We calculated the formation energies of 15 crystals of four elements. The method was RPA@r2SCAN, and the program was VASP 6.6.1. We did not relax the structures again. They had been relaxed with r2SCAN before. The mean atomic mass is not a calculated result. It follows from the formula.

```json
[
  {"crystal": "TiCoSiGe (Pmn2_1)", "mean atomic mass (u)": 52, "formation energy (eV/atom)": -0.3059},
  {"crystal": "CoPd2W2Si4 (P3m1)", "mean atomic mass (u)": 84, "formation energy (eV/atom)": 0.2173},
  {"crystal": "AlInBAs3 (Cm)", "mean atomic mass (u)": 63, "formation energy (eV/atom)": -0.2166},
  {"crystal": "Mg2AlGa3O8 (R-3m)", "mean atomic mass (u)": 29, "formation energy (eV/atom)": -2.6573},
  {"crystal": "ZnAlSeN (R3m)", "mean atomic mass (u)": 46, "formation energy (eV/atom)": -0.7537},
  {"crystal": "Mg2TiSnO6 (R3)", "mean atomic mass (u)": 31, "formation energy (eV/atom)": -2.7620},
  {"crystal": "AlGa2InP4 (P3m1)", "mean atomic mass (u)": 51, "formation energy (eV/atom)": -0.5154},
  {"crystal": "CuAg2PS4 (I-4)", "mean atomic mass (u)": 55, "formation energy (eV/atom)": -0.3485},
  {"crystal": "Ti2SnPbO6 (I4mm)", "mean atomic mass (u)": 52, "formation energy (eV/atom)": -2.4548},
  {"crystal": "InGaZnO4 (R3m)", "mean atomic mass (u)": 45, "formation energy (eV/atom)": -1.9406},
  {"crystal": "Al2BAsP2 (I-4m2)", "mean atomic mass (u)": 34, "formation energy (eV/atom)": -0.3873},
  {"crystal": "Al2GaAsP2 (P3m1)", "mean atomic mass (u)": 43, "formation energy (eV/atom)": -0.6601},
  {"crystal": "TiMo3CN3 (P3m1)", "mean atomic mass (u)": 49, "formation energy (eV/atom)": -0.6293},
  {"crystal": "HfNbWC3 (P3m1)", "mean atomic mass (u)": 82, "formation energy (eV/atom)": -0.5430},
  {"crystal": "WMoSiC (Pmm2)", "mean atomic mass (u)": 80, "formation energy (eV/atom)": 0.0722}
]
```

The formation energy is highest for CoPd2W2Si4 (0.2173 eV/atom) and lowest for Mg2TiSnO6 (-2.7620 eV/atom). The formation energy and the mean atomic mass tend to rise together. A higher formation energy usually comes with a higher mean atomic mass. Compare Al2BAsP2 and Ti2SnPbO6: formation energy -0.3873 eV/atom and -2.4548 eV/atom, mean atomic mass 34 u and 52 u. Here the crystal with the higher formation energy has the lower mean atomic mass, against the trend. The mean formation energy is -2.4537 eV/atom for the 4 crystals that contain oxygen, and -0.3700 eV/atom for the rest.